The table lists the work function and maximum atomic spin moment of 14 films that contain cobalt, calculated with PBE in SIESTA. The crystal structures were relaxed beforehand with PBEsol.

\begin{tabular}{lrrrr}
\hline
crystal & crystal structure & film & work function (eV) & max. spin moment of an atom (μB) \\
\hline
Mn2AlCo(110) & F-43m & 4.0 Å & 3.980 & 3.944 \\
MnCo2Si(110) & Heusler & 3.9 Å & 4.446 & 3.502 \\
Fe2CoPd(110) & P4/mmm & 3.8 Å & 4.355 & 3.018 \\
FeCo2Ni2(100) & C2/m & 7.1 Å & 4.225 & 2.747 \\
FeCo4(100) & C2/m & 7.1 Å & 4.204 & 2.706 \\
FeCoB(110) & Fmmm & 3.6 Å & 4.159 & 2.684 \\
AlFeCo2(010) & – & 8 Å, Al at the surface & 4.515 & 2.412 \\
CoPd(11-20) & R-3m & 9.2 Å & 4.158 & 2.030 \\
CoNiCu(110) & I4mm & 5.2 Å & 4.564 & 1.911 \\
CoRh(10-11) & R-3m & 4.5 Å & 4.584 & 1.847 \\
Co3Au(111) & Cu3Au type & 4.2 Å & 4.821 & 1.829 \\
CoAg(11-20) & WC type & 8.0 Å & 3.960 & 1.810 \\
AlCo(10-10) & R-3m & 5.4 Å & 3.998 & 1.357 \\
Co2Pd4Si3(010) & Amm2 & 15.5 Å & 4.612 & 0.860 \\
\hline
\end{tabular}

In this table, the maximum atomic spin moment and the work function show no clear relation. At 3.944 μB, the maximum atomic spin moment of Mn2AlCo(110) is the largest in the set, and at 0.860 μB, that of Co2Pd4Si3(010) is the smallest.